The data set contains 8 point defects in crystals that contain selenium. For each, the distance to the site's neighbours, change in volume per atom and density of states near the Fermi level were calculated with PBE+D3(BJ), using VASP 6.6.1.

```
crystal    crystal structure                                            defect  mean distance to neighbours (Å)  change in volume (%)  DOS within 0.4 eV of the Fermi level (states/eV per atom)
TaSbSe2S2              P-6m2                                             25% I                            3.238                  5.72                                                       0.55
TaVSe4                 P-6m2  25% Sb, −0.8% biaxial strain in the (0001) plane                            2.834                  4.22                                                       0.73
Ti2Se3S                 P3m1                         I-doped, cell of 24 atoms                            2.776                  3.33                                                       0.34
ReWSeS3                 P3m1                                           16.7% P                            2.434                 −0.53                                                       0.25
Zr2Te2SeS               P3m1                        Br-doped, cell of 24 atoms                            2.822                 −0.70                                                       0.49
TiSnSe4               P2_1/m                                          16.7% In                            2.747                 −0.74                                                       0.31
TiSeS                  P-3m1                         P-doped, cell of 24 atoms                            2.450                 −1.13                                                       0.29
Sn2TeSeS2               P3m1                        Al-doped, cell of 24 atoms                            2.544                 −3.35                                                       0.27
```

The change in volume per atom and the distance to the site's neighbours broadly increase together: where the change in volume per atom is larger, the distance to the site's neighbours is usually larger. The tendency does not hold for ReWSeS3 with 16.7% P and TiSnSe4 with 16.7% In. Although the change in volume per atom of ReWSeS3 with 16.7% P is larger (−0.53 % compared with −0.74 %), its distance to the site's neighbours, 2.434 Å, is smaller than that of TiSnSe4 with 16.7% In, 2.747 Å. Of the crystals listed, TaSbSe2S2 with 25% I has the largest change in volume per atom (5.72 %) and Al-doped Sn2TeSeS2 the smallest (−3.35 %).